This table presents the elastic constant C13, elastic constant C44 and maximum zone-centre phonon frequency without LO shift of 8 crystals that contain carbon. The values were computed with MACE-MPA-0 using MACE 0.3.16.

| crystal | structure | C13 (GPa) | C44 (GPa) | max. phonon at Γ, no LO shift (cm⁻¹) |
|---|---|---|---|---|
| TaNbC2 | P3m1 | 228.75 | 140 | 691.2 |
| Ti5NbC3N3 | P3m1 | 158.98 | 197 | 653.2 |
| MgAlNi6C2 | P4/mmm | 114.22 | 36 | 597.4 |
| Zr5As3C2 | R-3m | 114.44 | 115 | 504.8 |
| Ta2NbSiC2 | P-3m1 | 140.88 | 52 | 500.8 |
| Fe4Si3C | R3 | 96.88 | 72 | 494.7 |
| Ga2CS | R3m | 26.07 | 28 | 456.8 |
| Ca3TaAs2C | P-6m2 | 42.31 | 18 | 416.9 |

- The maximum zone-centre phonon frequency without LO shift is highest for TaNbC2, with 691.2 cm⁻¹, and lowest for Ca3TaAs2C, with 416.9 cm⁻¹.
- A higher elastic constant C13 is usually accompanied by a higher maximum zone-centre phonon frequency without LO shift in this table.
- Not every pair follows the trend. Ta2NbSiC2, whose elastic constant C13 is higher than that of MgAlNi6C2 (140.88 GPa versus 114.22 GPa), has a maximum zone-centre phonon frequency without LO shift of 500.8 cm⁻¹, which is lower than the 597.4 cm⁻¹ found for MgAlNi6C2.
- Averaged over the 3 crystals that contain niobium, the maximum zone-centre phonon frequency without LO shift is 615.1 cm⁻¹. For the remaining crystals the average is 494.1 cm⁻¹.